The shear modulus and volume per atom of 8 crystals that contain sulfur follow. They were calculated with CP2K 2026.2, using PBE+D3.

| crystal | shear modulus (GPa) | volume per atom (Å³) |
|---|---|---|
| LuS (zinc blende) | 16.0 | 26.01 |
| Cd3TeSeS (P3m1) | 12.4 | 29.49 |
| SnS2 (CdI2 type) | 22.3 | 23.21 |
| Mg3ZnS4 (Pm-3m) | 57.0 | 17.58 |
| Cd2SeS (P-4m2) | 15.1 | 27.05 |
| SnS2 (P6_3mc) | 22.7 | 23.21 |
| Cd4SeS3 (P-43m) | 15.2 | 26.20 |
| GeSeS (P3m1) | 21.8 | 21.64 |

As a rule, the shear modulus is lower where the volume per atom is larger. The rule is not strict. Compare SnS2 (P6_3mc) and GeSeS. The volume per atom of SnS2 (P6_3mc) is larger: 23.21 Å³ against 21.64 Å³. But its shear modulus is higher: 22.7 GPa against 21.8 GPa. The mean volume per atom is 27.58 Å³ for the 3 crystals that contain cadmium, and 22.33 Å³ for the rest.